Quantum ESPRESSO 7.5 calculations at the LDA level gave the density of states near the Fermi level and mean nearest-neighbour distance of 8 sheets that contain niobium shown in the table.

| crystal | form | DOS within 0.2 eV of the Fermi level (states/eV per atom) | mean nearest-neighbour distance (Å) |
|---|---|---|---|
| NbTeSe | turned 180°, Se over a hollow | 0.966 | 2.6362 |
| NbSe2 | 3 layers | 0.853 | 2.5696 |
| NbSnSe2S2 | single layer | 0.408 | 2.4967 |
| NbWMoS6 | single layer | 0.366 | 2.3864 |
| NbTe2 | single layer | 1.141 | 2.7742 |
| NbS2 | 5 layers | 0.849 | 2.4475 |
| TaNbSe2S2 | single layer | 0.526 | 2.4818 |
| TiNbSe | 2 layers | 0.604 | 2.6169 |

The mean nearest-neighbour distance is largest for NbTe2 (2.7742 Å) and smallest for NbWMoS6 (2.3864 Å). A higher density of states near the Fermi level usually goes together with a larger mean nearest-neighbour distance in this table. NbS2 has a higher density of states near the Fermi level than NbSnSe2S2 (0.849 states/eV per atom against 0.408 states/eV per atom), but its mean nearest-neighbour distance is smaller (2.4475 Å against 2.4967 Å).